The table below lists the electron affinity and ionisation energy of 11 single layers, calculated with HSEsol in VASP. The structures were not relaxed in these runs. They had been relaxed earlier with PBE.

\begin{tabular}{lrr}
\hline
crystal & electron affinity (eV) & ionisation energy (eV) \\
\hline
PbO & 1.82 & 5.2 \\
As2S3 & 3.46 & 6.7 \\
PtTe2 & 4.08 & 5.2 \\
Bi2Te3 & 4.60 & 5.9 \\
ScIn3Bi2Sb2Te12 & 5.06 & 5.6 \\
ZrS2 & 5.10 & 7.1 \\
HfNb2MoSe4S4 & 5.70 & 6.2 \\
SiSnF8 & 5.86 & 12.4 \\
ZrSnS4 & 6.23 & 7.3 \\
V2O5 & 7.00 & 9.9 \\
SnPbF8 & 7.60 & 12.1 \\
\hline
\end{tabular}

As a rule, where the ionisation energy was higher, the electron affinity was larger too. Against the tendency, As2S3 shows a higher ionisation energy than ScIn3Bi2Sb2Te12 (6.7 eV vs. 5.6 eV), while its electron affinity is smaller (3.46 eV vs. 5.06 eV).

The tendency likewise did not hold for SiSnF8 and V2O5. The ionisation energy of SiSnF8 was higher at 12.4 eV, compared with 9.9 eV for V2O5, while its electron affinity was smaller, at 5.86 eV compared with 7.00 eV. Of the entries, 3 contain tin. Their mean ionisation energy was 10.6 eV, against 6.5 eV for the others.